For 6 crystals of three elements, we calculated the maximum zone-centre phonon frequency without LO shift and elastic constant C44 with PBEsol+D3(BJ), using GPAW. The results are collected in the following table.

| crystal | structure | max. phonon at Γ, no LO shift (cm⁻¹) | C44 (GPa) |
|---|---|---|---|
| Al3AsP2 | P3m1 | 447 | 38.00 |
| GaBP2 | R3m | 735 | 69.86 |
| MgZnSe2 | P-6m2 | 335 | 24.64 |
| GaAl3N4 | P-43m | 716 | 168.65 |
| GaBP2 | P3m1 | 720 | 62.25 |
| NaCdF3 | cubic perovskite | 476 | 7.98 |

The elastic constant C44 is highest for GaAl3N4 (168.65 GPa) and lowest for NaCdF3 (7.98 GPa). Crystals with a higher maximum zone-centre phonon frequency without LO shift mostly have a higher elastic constant C44 as well. This does not hold for GaBP2 (R3m) and GaAl3N4. The maximum zone-centre phonon frequency without LO shift of GaBP2 (R3m) is higher (735 cm⁻¹ against 716 cm⁻¹), but its elastic constant C44 of 69.86 GPa is lower than the 168.65 GPa of GaAl3N4.